Lattice parameter a, density and band gap computed for crystals with the zinc-blende structure

What follows are calculated lattice parameter a, density and band gap for 17 crystals with the zinc-blende structure. I did the calculations in SIESTA at the RPBE level.

\begin{tabular}{lrrr}
\hline
crystal & a (Å) & density (g/cm³) & band gap (eV) \\
\hline
PbSe & 6.996 & 5.6 & 1.00 \\
HgTe & 6.649 & 7.4 & 0.00 \\
MgTe & 6.596 & 3.5 & 2.50 \\
GeSn & 6.323 & 5.0 & 0.00 \\
InAs & 6.295 & 5.1 & 0.00 \\
HgSe & 6.275 & 7.5 & 0.00 \\
ZnTe & 6.252 & 5.2 & 1.28 \\
CdS & 6.029 & 4.4 & 1.25 \\
TiGe & 5.941 & 3.8 & 0.33 \\
GaAs & 5.860 & 4.8 & 0.00 \\
AlAs & 5.795 & 3.5 & 1.71 \\
SnC & 5.155 & 6.3 & 0.67 \\
HfC & 5.071 & 9.7 & 0.35 \\
HfN & 4.941 & 10.6 & 0.00 \\
NbN & 4.791 & 6.5 & 0.00 \\
WC & 4.722 & 12.4 & 0.00 \\
AlN & 4.416 & 3.2 & 3.35 \\
\hline
\end{tabular}

I get the largest lattice parameter a for PbSe (6.996 Å) and the smallest lattice parameter a for AlN (4.416 Å). I looked for a trend between lattice parameter a and density, but the values look scattered. The density of HgTe is 7.4 g/cm³ and that of MgTe is 3.5 g/cm³, even though their lattice parameters a are nearly equal (6.649 Å and 6.596 Å). The 3 crystals that contain nitrogen have a mean lattice parameter a of 4.716 Å. For the others it is 5.997 Å. The lattice parameter a goes up with each heavier member of the group: AlAs 5.795 Å, GaAs 5.860 Å, InAs 6.295 Å. As usual for RPBE, the calculated band gaps are likely smaller than the measured ones.